Calculated formation energy and band gap for crystals of space group Cm

This table covers formation energy and band gap for 8 crystals of space group Cm. The numbers come from calculations. They were run in Quantum ESPRESSO 7.5 with PBEsol. The mean atomic mass is known from the formula alone. The calculations do not produce it.

| crystal | mean atomic mass (u) | formation energy (eV/atom) | band gap (eV) |
|---|---|---|---|
| Cd2Hg6SeS7 | 108.2 | −0.29 | 0.000 |
| Pd2Pt2SiGe | 117.3 | −0.57 | 0.000 |
| Co2Ni | 58.9 | −0.01 | 0.000 |
| MnCoPt2B2 | 87.6 | −0.16 | 0.000 |
| AlGa2SbP2 | 58.4 | −0.31 | 0.737 |
| Al2In2As3P | 67.4 | −0.32 | 0.789 |
| AlGa2In2As2P3 | 63.9 | −0.32 | 0.819 |
| Mg2HfGeO6 | 39.6 | −2.63 | 3.080 |

A higher formation energy mostly goes with a smaller band gap. The link is not strict. An exception is AlGa2SbP2 compared with Pd2Pt2SiGe. Its formation energy is higher: −0.31 eV/atom versus −0.57 eV/atom. Its band gap is larger: 0.737 eV versus 0.000 eV.